Below are density of states near the Fermi level, formation energy and volume per atom for 13 crystals that contain phosphorus. The values were computed with PBEsol, using CP2K. Mean atomic mass is fixed by the formula and is not a calculated quantity.

| crystal | structure | DOS within 0.2 eV of the Fermi level (states/eV per atom) | formation energy (eV/atom) | volume per atom (Å³) | mean atomic mass (u) |
|---|---|---|---|---|---|
| Ga4Sb3P | P-43m | 0.047 | -0.14 | 26.856 | 84.39 |
| Nb4BP2C | P-3m1 | 0.264 | -0.91 | 13.748 | 57.05 |
| NaP | P4/mmm | 0.265 | -0.08 | 17.162 | 26.98 |
| ScBP2 | C2/m | 0.270 | -0.68 | 14.369 | 29.43 |
| TaP | NiAs type | 0.345 | -0.98 | 15.452 | 105.96 |
| Li2Ta2P3Cl3 | Amm2 | 0.356 | -0.65 | 17.952 | 57.51 |
| NbWAsP3 | Cm | 0.402 | -0.55 | 15.729 | 74.10 |
| Au3PTe4 | I-42m | 0.408 | 0.16 | 29.919 | 141.54 |
| VP | NiAs type | 0.615 | -0.95 | 12.995 | 40.96 |
| Ta3NbP4 | Pmmm | 0.620 | -0.56 | 15.838 | 94.96 |
| CoPdAsP | Pmm2 | 0.630 | -0.30 | 14.445 | 67.81 |
| AlPb2PS6 | Fm-3m | 0.646 | -0.29 | 20.237 | 66.47 |
| ZrHf2PC | R3m | 0.783 | -0.86 | 16.888 | 98.24 |

The volume per atom of Au3PTe4, 29.919 Å³, is the largest in the table. That of VP, 12.995 Å³, is the smallest. Formation energy and volume per atom tend to rise together: where formation energy is higher, volume per atom is mostly larger. One exception: CoPdAsP, with formation energy -0.30 eV/atom, has a volume per atom of 14.445 Å³, while ZrHf2PC, with formation energy -0.86 eV/atom, has 16.888 Å³. So CoPdAsP has the higher formation energy but its volume per atom is smaller.